Crystals that contain potassium and their calculated density and volume per atom

Table 1 gives calculated values of density and volume per atom for 11 crystals that contain potassium. The calculations used PET-MAD-S 1.6 and were run in UPET. The mean atomic mass is included for reference. It is obtained from the formula rather than computed.

| crystal | structure | density (g/cm³) | mean atomic mass (u) | volume per atom (Å³) |
|---|---|---|---|---|
| KLaZrTiO6 | I-4 | 5.349 | 41 | 12.8 |
| KLaTi2O6 | Fm-3m | 5.194 | 37 | 11.8 |
| KInTe2 | I4/mcm | 4.847 | 102 | 35.0 |
| K2NaBiF6 | P4/mmm | 3.828 | 42 | 18.4 |
| K2BiPCO7 | P2_1/m | 3.568 | 37 | 17.1 |
| KI | CsCl type | 3.509 | 83 | 39.3 |
| CsKSiF6 | F-43m | 3.325 | 35 | 17.4 |
| K3TeF | Pm-3m | 3.061 | 53 | 28.6 |
| K6I3N | Fm-3m | 2.414 | 63 | 43.3 |
| K5ICl4 | P4/mmm | 2.310 | 46 | 33.4 |
| RbK5Cl6 | C2/m | 2.140 | 41 | 31.9 |

Where the mean atomic mass is higher, the volume per atom is usually larger as well. A counterexample is found in KLaZrTiO6 and CsKSiF6. With 41 u against 35 u, KLaZrTiO6 has the higher mean atomic mass. With 12.8 Å³ against 17.4 Å³, its volume per atom is still smaller than that of CsKSiF6. The comparison of KInTe2 with K6I3N gives a further counterexample. Although KInTe2 has a higher mean atomic mass than K6I3N (102 u against 63 u), its volume per atom is smaller (35.0 Å³ against 43.3 Å³). Across the table, the volume per atom is largest for K6I3N and smallest for KLaTi2O6. The two values are 43.3 Å³ and 11.8 Å³.